**Crystals of space group P4/mmm: calculated density of states near the Fermi level and volume per atom**

Listed below are 7 crystals of space group P4/mmm together with their density of states near the Fermi level and volume per atom. These values were obtained from HSEsol+SOC calculations in the unnamed code.

```
crystal	DOS within 0.2 eV of the Fermi level (states/eV per atom)	volume per atom (Å³)
Ta5Mo3	0.71	16.6
Nb5Mo3	0.62	16.4
W5Mo3	0.35	15.4
Al2CuPt3	0.23	13.7
V5Mo3	0.83	13.5
Al2CuRu3	0.78	12.7
Al2Ni3Cu	0.30	11.2
```

The values of volume per atom do not follow those of density of states near the Fermi level in any recognizable pattern here.